### Crystals of space group R-3m, bulk modulus, longitudinal speed of sound, shear modulus and minimum direct gap

Values for bulk modulus, longitudinal speed of sound, shear modulus and minimum direct gap of 11 crystals of space group R-3m come from PBEsol calculations run in the unnamed code.

| crystal | bulk modulus (GPa) | longitudinal speed of sound (km/s) | shear modulus (GPa) | minimum direct gap (eV) |
|---|---|---|---|---|
| Pb8Te4SeS3 | 50.97 | 3.304 | 28.8 | 0.40 |
| Pb2TeSe | 49.04 | 3.223 | 28.4 | 0.42 |
| NaSbSe2 | 39.29 | 3.757 | 23.1 | 0.89 |
| NaSbTe2 | 31.02 | 3.183 | 17.6 | 1.03 |
| Cs3K2AgSb2 | 15.41 | 2.477 | 8.2 | 1.46 |
| Zr3Ge3N8 | 205.70 | 7.112 | 75.9 | 1.48 |
| AlGaAu2O4 | 183.41 | 5.213 | 66.3 | 1.68 |
| Cs4ZrHfI12 | 11.00 | 1.943 | 6.0 | 1.75 |
| MgCdO2 | 148.45 | 6.209 | 70.3 | 1.84 |
| BaHgO2 | 52.36 | 3.221 | 12.1 | 2.67 |
| SiC4 | 300.84 | 14.042 | 271.2 | 2.75 |

At 14.042 km/s, the longitudinal speed of sound of SiC4 is the highest here. The longitudinal speed of sound of Cs4ZrHfI12, 1.943 km/s, is the lowest. A higher longitudinal speed of sound usually goes with a higher shear modulus. Compare NaSbSe2 and Pb8Te4SeS3: the longitudinal speed of sound of NaSbSe2 is higher (3.757 km/s against 3.304 km/s), while its shear modulus is lower (23.1 GPa against 28.8 GPa).